Let me start with what is in the table: 8 films that contain copper and their minimum direct gap, surface energy, electron affinity and ionisation energy, each value from an unnamed-code calculation with r2SCAN+D3(BJ)-ATM.

```
crystal           crystal structure    film  minimum direct gap (eV)  surface energy (J/m²)  electron affinity (eV)  ionisation energy (eV)
AlGaCu2O4(11-20)              P-3m1   7.4 Å                      1.2                   1.50                     3.4                   4.669
CuScO2(11-20)                  R-3m   6.4 Å                      2.6                   1.30                     1.8                   4.289
ScIn2Cu3O6(010)                C2/m   9.8 Å                      0.9                   1.20                     3.5                   4.344
GaCuO2(10-10)              P6_3/mmc   5.2 Å                      1.8                   0.99                     4.0                   5.009
SrCu2S2(101)                 I4/mmm  10.7 Å                      1.0                   0.82                     3.5                   4.527
Cu2GeS3(010)                     Cc  11.3 Å                      0.7                   0.62                     4.4                   5.137
AlCuSe2(110)                  I-42d   8.0 Å                      2.0                   0.60                     3.8                   5.469
CuBSe2(110)                   I-42d   9.3 Å                      1.4                   0.43                     3.9                   5.257
```

- Nothing in the table has an ionisation energy above that of AlCuSe2(110), 5.469 eV, or below that of CuScO2(11-20), 4.289 eV.
- On the whole, surface energy and ionisation energy pull in opposite directions, in the sense that crystals whose surface energy is higher mostly have a lower ionisation energy.
- Not every pair fits. With 1.50 J/m², AlGaCu2O4(11-20) has a higher surface energy than ScIn2Cu3O6(010) (1.20 J/m²), and still its ionisation energy of 4.669 eV is higher than that of ScIn2Cu3O6(010), 4.344 eV.
- If we take just the 4 crystals that contain oxygen, their ionisation energy averages 4.578 eV, against 5.098 eV for the other crystals.